**Calculated maximum atomic spin moment, density and mean nearest-neighbour distance for crystals of space group I4/m**

Calculated here with LDA in SIESTA: maximum atomic spin moment, density and mean nearest-neighbour distance of 6 crystals of space group I4/m, one row per crystal. The mean atomic mass follows from the formula alone and is not an output of the runs.

| crystal | max. spin moment of an atom (μB) | density (g/cm³) | mean atomic mass (u) | mean nearest-neighbour distance (Å) |
|---|---|---|---|---|
| Ca2VSbO6 | 1.30 | 5.03 | 35 | 2.037 |
| Sr2ZrRuO6 | 1.26 | 6.17 | 46 | 2.091 |
| Sr2RuSnO6 | 1.31 | 6.56 | 49 | 2.091 |
| Sr2HfRuO6 | 1.31 | 7.41 | 55 | 2.090 |
| CoAg4 | 1.65 | 10.83 | 98 | 2.735 |
| Ag4Ru | 0.77 | 11.36 | 107 | 2.779 |

CoAg4 has the largest maximum atomic spin moment of the set, 1.65 μB, while the smallest maximum atomic spin moment is that of Ag4Ru, 0.77 μB. No clear relation between maximum atomic spin moment and mean nearest-neighbour distance shows up in this table. Some of these crystals exist only on paper, and the calculations here do not show which of them can be made.